# Sheets that contain oxygen: mean nearest-neighbour distance and layer spacing

So we have 6 sheets that contain oxygen. For each, the table shows the mean nearest-neighbour distance and layer spacing, calculated with optB88-vdW. The code was SIESTA 5.4.2.

```
crystal	form	mean nearest-neighbour distance (Å)	layer spacing (Å)
SnO	3 layers	2.1915	6.08
SnO2	3 layers	2.1435	4.50
GaInO2	turned 180°, O over O	2.0672	7.28
MoO3	2 layers	1.7853	7.06
FeCoO4	2 layers	1.8793	4.35
FeClO	3 layers	2.0821	7.86
```

What about the mean nearest-neighbour distance and the layer spacing? In this table I don't see a clear link between them. The layer spacing runs from 4.35 Å for FeCoO4 up to 7.86 Å for FeClO.